### Calculated distance to the site's neighbours and change in volume per atom for point defects in crystals that contain gallium

Here 7 point defects in crystals that contain gallium appear with their distance to the site's neighbours and change in volume per atom, each computed with PET-OMat-S+D3(BJ) using UPET.

```
crystal,crystal structure,defect,mean distance to neighbours (Å),change in volume (%)
Ga2SnI6,R3,"Bi-doped, cell of 36 atoms",3.1353,-0.2
GaIn3Se4,P3m1,"Pb-doped, cell of 32 atoms",2.8390,2.0
LiGaS2,R3m,25% Br,2.7340,12.5
Ga3InSe3S,P3m1,"Sn-doped, cell of 32 atoms",2.5785,1.4
Al6GaP7,Cm,"Hg-doped, cell of 42 atoms",2.5171,1.1
AlGaIn2Se3S,P3m1,"Fe-doped, cell of 32 atoms",2.4116,-0.6
ScAlGa2N4,P-42m,12.5% C,2.0108,1.4
```

- Knowing the distance to the site's neighbours tells us little about the change in volume per atom here.
- The 3 crystals that contain aluminium have a mean distance to the site's neighbours of 2.3132 Å, the others one of 2.8217 Å.
- Of all entries, Bi-doped Ga2SnI6 reaches the largest distance to the site's neighbours (3.1353 Å), while ScAlGa2N4 with 12.5% C stays at the smallest (2.0108 Å).